Computed minimum optical phonon frequency and band gap of crystals that contain oxygen

Calculations with revPBE in VASP provided the minimum optical phonon frequency and band gap of the 6 crystals that contain oxygen collected in the following table.

```json
[
  {"crystal": "Sr2HfGeO6", "structure": "Fm-3m", "min. optical phonon at Γ (cm⁻¹)": -77.7, "band gap (eV)": 4.0},
  {"crystal": "Sr2HfPbO6", "structure": "Fm-3m", "min. optical phonon at Γ (cm⁻¹)": -173.6, "band gap (eV)": 2.1},
  {"crystal": "Cu2O", "structure": "Pn-3m", "min. optical phonon at Γ (cm⁻¹)": 75.8, "band gap (eV)": 0.4},
  {"crystal": "AgNbO3", "structure": "cubic perovskite", "min. optical phonon at Γ (cm⁻¹)": -233.4, "band gap (eV)": 1.4},
  {"crystal": "KNbO3", "structure": "cubic perovskite", "min. optical phonon at Γ (cm⁻¹)": -271.4, "band gap (eV)": 1.5},
  {"crystal": "LiNbO3", "structure": "cubic perovskite", "min. optical phonon at Γ (cm⁻¹)": -253.2, "band gap (eV)": 1.7}
]
```

Among the crystals in the table, Cu2O has the highest minimum optical phonon frequency, at 75.8 cm⁻¹, and KNbO3 has the lowest minimum optical phonon frequency, at -271.4 cm⁻¹. No evident connection between the band gap and the minimum optical phonon frequency can be discerned in these data. The 3 crystals that contain niobium have a mean minimum optical phonon frequency of -252.7 cm⁻¹, while the remaining crystals have a mean of -58.5 cm⁻¹. Band gaps calculated with revPBE are generally smaller than measured values. In the table of phonon frequencies, a negative value denotes an imaginary frequency, which indicates that the structure is not stable in this form.